# Effective electron mass, effective hole mass and band gap across a set of crystals that contain oxygen

Using PBE+D3 in CP2K, effective electron mass, effective hole mass and band gap were calculated for 9 crystals that contain oxygen, and the table gives the results. All structures come from an earlier relaxation with PBEsol, a different method. The mean atomic mass is not a result of the calculations but follows directly from the formula.

\begin{tabular}{lrrrr}
\hline
crystal & electron mass (mₑ) & mean atomic mass (u) & hole mass (mₑ) & band gap (eV) \\
\hline
MgZn5O6 (P31m) & 0.2 & 37.27 & 0.590 & 1.152 \\
Mg5Zn2O7 (C2/m) & 0.3 & 26.02 & 1.540 & 2.663 \\
SiGe2SnO8 (Pm) & 0.2 & 35.00 & 1.452 & 1.611 \\
Si3SnO8 (P2) & 0.4 & 27.58 & 1.318 & 3.591 \\
GeTeO4 (Cmmm) & 0.9 & 44.04 & 0.565 & 0.555 \\
MgCdO2 (P-4m2) & 0.2 & 42.18 & 0.593 & 1.001 \\
LaAlO3 (Imma) & 0.5 & 42.78 & 1.580 & 3.720 \\
SiGe3O8 (R-3) & 0.2 & 31.16 & 0.805 & 1.476 \\
La4Al3GaO12 (R-3) & 0.8 & 44.91 & 1.673 & 4.204 \\
\hline
\end{tabular}

La4Al3GaO12 shows the largest band gap here (4.204 eV), GeTeO4 the smallest (0.555 eV). A tendency is clear: where the effective hole mass is larger, the band gap is mostly larger too. Compare Mg5Zn2O7 with Si3SnO8: Mg5Zn2O7 has the larger effective hole mass, 1.540 mₑ against 1.318 mₑ, and still its band gap (2.663 eV) is smaller than that of Si3SnO8 (3.591 eV). For the 3 crystals that contain germanium, the mean band gap comes to 1.214 eV. The other crystals give a mean of 2.722 eV.